**Table of effective electron mass, volume per atom and effective hole mass for crystals that contain caesium**

The table below lists the effective electron mass, volume per atom and effective hole mass of 10 crystals that contain caesium. All values were calculated with WC in SIESTA.

\begin{tabular}{lrrr}
\hline
crystal & electron mass (mₑ) & volume per atom (Å³) & hole mass (mₑ) \\
\hline
Cs2GeSnBr6 (P4/m) & 0.100 & 35.765 & 0.056 \\
CsPbBr2Cl (P4/mmm) & 0.196 & 39.309 & 0.151 \\
CsPbF3 (cubic perovskite) & 0.411 & 22.658 & 0.333 \\
Cs2AgSbCl6 (Fm-3m) & 0.356 & 29.247 & 0.349 \\
Cs2BrCl (Heusler) & 0.319 & 35.551 & 1.143 \\
Cs2LiLuCl6 (R-3m) & 1.342 & 28.145 & 1.753 \\
Cs2BrF (Heusler) & 0.354 & 31.554 & 2.198 \\
CsHfTlF6 (P3m1) & 0.896 & 17.452 & 2.371 \\
CsClO3 (R3m) & 1.404 & 18.751 & 2.574 \\
Cs2PtCl6 (Fm-3m) & 0.866 & 28.878 & 3.266 \\
\hline
\end{tabular}

Of the crystals listed, Cs2PtCl6 has the largest effective hole mass, at 3.266 mₑ, and Cs2GeSnBr6 has the smallest effective hole mass, at 0.056 mₑ. Broadly, the effective hole mass follows the effective electron mass: a larger effective electron mass mostly goes with a larger effective hole mass. CsPbF3 and Cs2BrCl show an exception. The effective electron mass is larger for CsPbF3 (0.411 mₑ, against 0.319 mₑ for Cs2BrCl), yet the effective hole mass of CsPbF3 is smaller: 0.333 mₑ against 1.143 mₑ.